## Calculated electron affinity, maximum atomic spin moment and ionisation energy of films with (11-20) faces

The following table holds calculated electron affinity, maximum atomic spin moment and ionisation energy for 6 films with (11-20) faces. The calculations used r2SCAN and were run in VASP. The crystal structures had been relaxed beforehand with PBEsol.

| crystal | crystal structure | film | electron affinity (eV) | max. spin moment of an atom (μB) | ionisation energy (eV) |
|---|---|---|---|---|---|
| KGdS2(11-20) | R-3m | 6.1 Å | 2.452 | 6.771 | 4.312 |
| MnTe(11-20) | wurtzite | 6.6 Å | 4.191 | 4.471 | 4.893 |
| MnCdTe2(11-20) | P3m1 | 9.0 Å | 3.954 | 4.433 | 5.159 |
| LiCrPBr(11-20) | P3m1 | 7.0 Å | 4.481 | 3.649 | 4.875 |
| NiP2O6(11-20) | P-31m | 9.0 Å | 5.412 | 1.720 | 7.795 |
| Cs2TiPCl(11-20) | P-6m2 | 4.3 Å | 1.921 | 1.409 | 2.947 |

In this table, the maximum atomic spin moment and the electron affinity are not related in any clear way. The 3 crystals that contain phosphorus have a mean maximum atomic spin moment of 2.259 μB, the others one of 5.225 μB.